# Crystals that contain germanium, calculated band gap and effective hole mass

Below are band gap and effective hole mass of 9 crystals that contain germanium. We calculated them with GPAW at the PBEsol level. Before these calculations, all structures had been relaxed with PBE.

| crystal | band gap (eV) | hole mass (mₑ) |
|---|---|---|
| GeSn2Te2Se (P3m1) | 0.4 | 0.152 |
| GePb2SeS2 (P3m1) | 0.4 | 0.179 |
| GeSiC2 (P-4m2) | 1.4 | 0.402 |
| TiGeO3 (Amm2) | 2.0 | 0.751 |
| ZrSi3Ge2N8 (Pm) | 2.2 | 1.211 |
| Si3GeO8 (P2/m) | 3.5 | 1.279 |
| HfGeSn2O8 (Immm) | 1.2 | 1.630 |
| HfSi2GeO8 (Pmmm) | 1.5 | 1.742 |
| Si2GeCO8 (C2) | 4.4 | 2.658 |

The band gap tends to follow the effective hole mass. Higher values of one mostly come with higher values of the other. An example against the trend: HfGeSn2O8 has an effective hole mass of 1.630 mₑ, TiGeO3 one of 0.751 mₑ. The band gap of HfGeSn2O8 is 1.2 eV, which is smaller than 2.0 eV for TiGeO3. The tendency also fails for HfSi2GeO8 and ZrSi3Ge2N8. HfSi2GeO8 has a larger effective hole mass than ZrSi3Ge2N8 (1.742 mₑ vs. 1.211 mₑ). Its band gap, however, is smaller than that of ZrSi3Ge2N8 (1.5 eV vs. 2.2 eV). The mean effective hole mass is 1.612 mₑ for the 5 crystals that contain oxygen. It is 0.486 mₑ for all other entries.